Here are 12 point defects in crystals that contain aluminium. For each one we give the maximum shift of a host atom, density of states near the Fermi level, outward shift of the neighbours and defect formation energy, calculated with PBEsol in GPAW 26.7.0.

```
crystal    crystal structure                                                                  defect  max. shift of a host atom (Å)  DOS within 0.4 eV of the Fermi level (states/eV per atom)  mean outward shift of neighbours (Å)  defect formation energy (eV)
Al5Rh                   Amm2                                            Rh vacancy, cell of 35 atoms                            0.2                                                      0.412                                -0.013                           2.7
Sc2Ta2Al3             P6/mmm                                     Ta-on-Al antisite, cell of 28 atoms                            0.0                                                      0.667                                -0.002                           1.6
Y2AlSi2                 Immm   Al vacancy, +1.5% biaxial strain in the (001) plane, cell of 34 atoms                            0.0                                                      0.513                                -0.027                           2.1
Al4Ga                   C2/m                    Al vacancy (next to 9 Al and 3 Ga), cell of 34 atoms                            0.1                                                      0.400                                -0.054                           0.6
Ti3AlC                 Pm-3m                                            Al vacancy, cell of 34 atoms                            0.1                                                      0.722                                 0.038                           4.0
Ti2AlGa                 Cmmm  Al vacancy, +0.75% biaxial strain in the (100) plane, cell of 31 atoms                            0.0                                                      0.863                                -0.011                           2.6
Al9Co7                 Pm-3m             Co-on-Al antisite (next to 8 Al and 6 Co), cell of 32 atoms                            0.1                                                      0.514                                -0.044                          -2.8
AlWMo2               Heusler                                     Mo-on-Al antisite, cell of 32 atoms                            0.0                                                      0.849                                -0.034                          -0.3
AlFe3                  Fm-3m                                     Fe-on-Al antisite, cell of 32 atoms                            0.1                                                      1.031                                -0.056                           0.1
MgAlB4                  Immm                                            Al vacancy, cell of 23 atoms                            0.0                                                      0.214                                 0.012                           2.3
NbAl3                 I4/mmm                       Nb-on-Al antisite (site 2 of 2), cell of 36 atoms                            0.0                                                      0.300                                 0.000                           1.5
Nb3Al5                  Pmmm                              Al vacancy (site 2 of 4), cell of 31 atoms                            0.1                                                      0.501                                -0.043                           1.1
```

Of all crystals here, the Al vacancy in Ti3AlC has the largest outward shift of the neighbours: 0.038 Å. The Fe-on-Al antisite in AlFe3 has the smallest outward shift of the neighbours: -0.056 Å. Compare the defect formation energy with the outward shift of the neighbours. On the whole, a higher defect formation energy comes with a larger outward shift of the neighbours. The Rh vacancy in Al5Rh and the Nb-on-Al antisite in NbAl3 break the pattern. The Rh vacancy in Al5Rh has the higher defect formation energy, at 2.7 eV against 1.5 eV. Its outward shift of the neighbours, -0.013 Å, is smaller than the 0.000 Å of the Nb-on-Al antisite in NbAl3. Compare the Al vacancy in Al4Ga with the Mo-on-Al antisite in AlWMo2 as well. For the Al vacancy in Al4Ga, the defect formation energy is higher: 0.6 eV against -0.3 eV. The outward shift of the neighbours of the Al vacancy in Al4Ga is smaller all the same, with -0.054 Å against -0.034 Å. A note on the defects: they carry no charge, and their energies assume atoms are exchanged with the pure elements.